# Data: elastic constant C11 and elastic constant C44 of crystals that contain nickel

Below are elastic constant C11 and elastic constant C44 for 12 crystals that contain nickel. The values were computed with PET-OMat-S, using UPET.

```
crystal	structure	C11 (GPa)	C44 (GPa)
NiAgPdSn	P3m1	88.3	17.83
Cs4MnNi3F12	R-3m	76.9	20.20
Fe5Ni4Pt	P4/mmm	277.2	119.65
NiAgSn	I4/mmm	137.4	36.77
NbGa2Ni9	P4/mmm	274.5	121.53
Co3Ni3Pd	R3	314.5	68.68
MnFeNi4Pt2	P-4m2	218.9	118.24
V3Ni2	I4/mmm	318.0	82.72
NiCu11	P-6m2	225.2	42.26
Ni3RuSn4	R3	155.0	37.85
La2AlNiO6	R-3	198.8	0.55
Ni2Cu3Au4Sn3	P3m1	115.3	10.13
```

- The elastic constant C44 of NbGa2Ni9, 121.53 GPa, is the highest in the table. That of La2AlNiO6, 0.55 GPa, is the lowest.
- The table shows a tendency toward a higher elastic constant C11 in crystals with a higher elastic constant C44.
- Compare Cs4MnNi3F12 and La2AlNiO6: elastic constant C44 20.20 GPa against 0.55 GPa, elastic constant C11 76.9 GPa against 198.8 GPa. Here the higher elastic constant C44 comes with an elastic constant C11 that is lower.